We calculated the mean nearest-neighbour distance, density and formation energy of 9 crystals that contain zirconium with PBEsol, using VASP 6.6.1, and collected the results in the table below. Mean atomic masses were taken from the formulas rather than calculated.

| crystal | mean nearest-neighbour distance (Å) | mean atomic mass (u) | density (g/cm³) | formation energy (eV/atom) |
|---|---|---|---|---|
| ZrGeO4 (P2/c) | 1.9148 | 38.0 | 5.12 | -2.54 |
| ZrNb3O8 (Pmm2) | 1.9343 | 41.5 | 3.70 | -2.71 |
| Zr4TiC2N3 (I4/mmm) | 2.2144 | 47.9 | 6.77 | -1.54 |
| SrZr2SnO6 (Pmm2) | 2.1256 | 48.5 | 5.65 | -2.96 |
| BaLa2ZrO6 (P2_1/c) | 2.2064 | 60.2 | 5.96 | -3.25 |
| Zr2Hf2SeS7 (Cm) | 2.5404 | 70.2 | 5.14 | -1.55 |
| Zr2Se3S (C2) | 2.4743 | 75.2 | 4.06 | -1.01 |
| Zr5Sn4 (P6_3/mcm) | 2.8982 | 103.4 | 7.93 | -0.69 |
| ZrSnTe4 (Cmmm) | 2.8574 | 120.1 | 5.94 | -0.30 |

By mean nearest-neighbour distance, Zr5Sn4 comes out on top with 2.8982 Å and ZrGeO4 at the bottom with 1.9148 Å. On the whole, the mean atomic mass and the mean nearest-neighbour distance rise together, though not in every case. SrZr2SnO6 and Zr4TiC2N3 run the other way. The mean atomic mass of SrZr2SnO6, at 48.5 u, is higher than the 47.9 u of Zr4TiC2N3, yet the mean nearest-neighbour distance of SrZr2SnO6 is smaller, at 2.1256 Å against 2.2144 Å.

Keep in mind that some of these crystals have only been described on paper. The calculations do not tell us whether all of them can be made.